**Calculated minimum direct gap, minimum optical phonon frequency and effective electron mass of crystals that contain zinc**

Each of the 18 crystals that contain zinc in the table was calculated with PBE in the unnamed plane-wave code, and the rows give the resulting minimum direct gap, minimum optical phonon frequency and effective electron mass.

| crystal | structure | minimum direct gap (eV) | min. optical phonon at Γ (cm⁻¹) | electron mass (mₑ) |
|---|---|---|---|---|
| ZnPbSeS | R3m | 1.464 | 39 | 0.289 |
| TiZnO3 | Pna2_1 | 2.838 | 61 | 1.777 |
| ZnHgSiS4 | I-4 | 1.964 | 48 | 0.231 |
| MgZnSe2 | P3m1 | 1.555 | 54 | 0.131 |
| Mg3Zn4CdO8 | Pm | 1.236 | 64 | 0.219 |
| ZnGaTlO4 | R3m | 0.355 | 71 | 0.111 |
| Ba3Nb2ZnO9 | P-3m1 | 3.107 | 86 | 0.921 |
| ZnCdSnO4 | Pmma | 0.537 | 47 | 0.152 |
| MgZn2CdTe4 | P-4m2 | 1.086 | 36 | 0.095 |
| Mg5ZnSe6 | R3 | 2.273 | 56 | 0.181 |
| CaZn3O4 | Pm | 1.313 | 85 | 0.220 |
| ZnCd2S3 | Imm2 | 1.235 | 53 | 0.134 |
| MgZnCdTe3 | P3m1 | 0.973 | 29 | 0.099 |
| ZnHgSiSe4 | I-4 | 1.290 | 44 | 0.150 |
| Zn2Cd2Te3Se | R3m | 0.426 | 28 | 0.059 |
| ZnBe3Te2S2 | R3m | 1.661 | 57 | 0.260 |
| ZnPbTeSe | P3m1 | 0.935 | 22 | 0.397 |
| Zn2GeSnN4 | Pc | 0.782 | 104 | 0.098 |

The effective electron mass and the minimum direct gap move mostly in the same direction: a larger effective electron mass usually goes with a larger minimum direct gap. Compare ZnPbTeSe with MgZnSe2: although ZnPbTeSe has the larger effective electron mass, 0.397 mₑ as opposed to 0.131 mₑ, its minimum direct gap (0.935 eV) is smaller than that of MgZnSe2 (1.555 eV). The comparison of ZnPbSeS with Mg5ZnSe6 shows yet another exception of the same kind. With 0.289 mₑ, ZnPbSeS has the larger effective electron mass (against 0.181 mₑ for Mg5ZnSe6), and still its minimum direct gap, 1.464 eV, is smaller than the 2.273 eV obtained for Mg5ZnSe6. The largest effective electron mass in this set belongs to TiZnO3 (1.777 mₑ) and the smallest to Zn2Cd2Te3Se (0.059 mₑ). A mean effective electron mass of 0.567 mₑ is found for the 6 crystals that contain oxygen, compared with 0.177 mₑ for all others.